Using the unnamed code with HSE06, the density of states near the Fermi level, volume per atom and lattice parameter c were calculated for 8 crystals of space group R-3m that contain molybdenum, and the results are collected below.

| crystal | DOS within 0.2 eV of the Fermi level (states/eV per atom) | volume per atom (Å³) | c (Å) |
|---|---|---|---|
| V3Mo2 | 0.555 | 13.915 | 13.80 |
| Ta3Mo2 | 0.564 | 16.835 | 14.36 |
| Nb2Fe3Mo | 0.776 | 13.395 | 11.27 |
| Nb2Cr3Mo | 0.576 | 14.395 | 12.44 |
| Ti3Mo2 | 0.700 | 16.172 | 14.01 |
| Zr3Mo2 | 0.654 | 19.661 | 14.87 |
| Nb2Co3Mo | 0.536 | 13.409 | 11.53 |
| Nb2V3Mo | 0.343 | 15.352 | 12.28 |

The largest volume per atom in the table belongs to Zr3Mo2 (19.661 Å³). The smallest belongs to Nb2Fe3Mo (13.395 Å³). A larger volume per atom is, for the most part, accompanied by a larger lattice parameter c.

The tendency does not hold for Nb2V3Mo and V3Mo2. Although Nb2V3Mo has a larger volume per atom (15.352 Å³, against 13.915 Å³ for V3Mo2), its lattice parameter c of 12.28 Å is smaller than the 13.80 Å of V3Mo2. Separating the table into the 4 crystals that contain niobium and the rest gives mean values of volume per atom of 14.138 Å³ and 16.646 Å³, respectively.